# Elastic constant C33, Poisson's ratio, transverse speed of sound and longitudinal speed of sound: crystals of space group P3m1

This table holds calculated elastic constant C33, Poisson's ratio, transverse speed of sound and longitudinal speed of sound for 8 crystals of space group P3m1. The method is PBEsol, and the program is CP2K 2026.2.

| crystal | C33 (GPa) | Poisson's ratio | transverse speed of sound (km/s) | longitudinal speed of sound (km/s) |
|---|---|---|---|---|
| Hg4Se3S | 83 | 0.38 | 1.32 | 3.0 |
| Cd4TeSe2S | 80 | 0.37 | 1.60 | 3.5 |
| In3SbAs2 | 91 | 0.30 | 2.03 | 3.8 |
| Zn4TeSeS2 | 126 | 0.31 | 2.38 | 4.6 |
| LuYO3 | 194 | 0.36 | 2.49 | 5.3 |
| HfCdN2 | 342 | 0.34 | 2.53 | 5.2 |
| ScInO3 | 175 | 0.38 | 2.59 | 5.9 |
| ZnSnN2 | 231 | 0.30 | 3.08 | 5.8 |

The elastic constant C33 ranges from 80 GPa for Cd4TeSe2S up to 342 GPa for HfCdN2. Crystals with a higher transverse speed of sound mostly have a higher elastic constant C33 too. Hg4Se3S and Cd4TeSe2S are one counterexample. The transverse speed of sound of Cd4TeSe2S (1.60 km/s) is higher than that of Hg4Se3S (1.32 km/s), but the elastic constant C33 of Cd4TeSe2S (80 GPa) is lower than that of Hg4Se3S (83 GPa). The 3 crystals that contain sulfur have a mean elastic constant C33 of 96 GPa. The others average 207 GPa. The transverse speed of sound of LuYO3 is 2.49 km/s, that of HfCdN2 2.53 km/s, close to each other. Yet the elastic constant C33 is 194 GPa for LuYO3 and 342 GPa for HfCdN2.